**Effective hole mass, minimum direct gap and effective electron mass for a set of crystals that contain cadmium**

Below are calculated values of effective hole mass, minimum direct gap and effective electron mass for 7 crystals that contain cadmium. The calculations used mBJ in VASP. The crystal structures had been relaxed with r2SCAN before these calculations. The mean atomic mass is not a calculated result. It follows from the formula.

```
crystal    structure  hole mass (mₑ)  minimum direct gap (eV)  mean atomic mass (u)  electron mass (mₑ)
Mg4ZnCdO6         Pm            1.76                      4.3                 30.92                0.39
Mg4CdS5          R3m            0.82                      3.6                 36.99                0.39
Cd5TeSe4       I-4m2            0.44                      1.7                100.55                0.16
CdSnO3          Pnma            2.23                      2.8                 55.82                0.28
MgCdWGeO6         R3            1.81                      2.2                 48.92                1.88
Be4CdS5          R3m            0.84                      2.7                 30.88                0.95
Cd5Se4S          R3m            0.46                      1.9                 91.00                0.18
```

Sorting by mean atomic mass roughly sorts by minimum direct gap in the opposite direction. The match is not exact. Mg4CdS5 and Be4CdS5 do not fit the tendency. The mean atomic mass is 36.99 u for Mg4CdS5 and 30.88 u for Be4CdS5. The minimum direct gap is 3.6 eV for Mg4CdS5 and 2.7 eV for Be4CdS5, so the minimum direct gap of Mg4CdS5 is larger. A similar mean atomic mass does not mean a similar minimum direct gap. Mg4ZnCdO6 has 30.92 u and 4.3 eV, while Be4CdS5 has 30.88 u and 2.7 eV.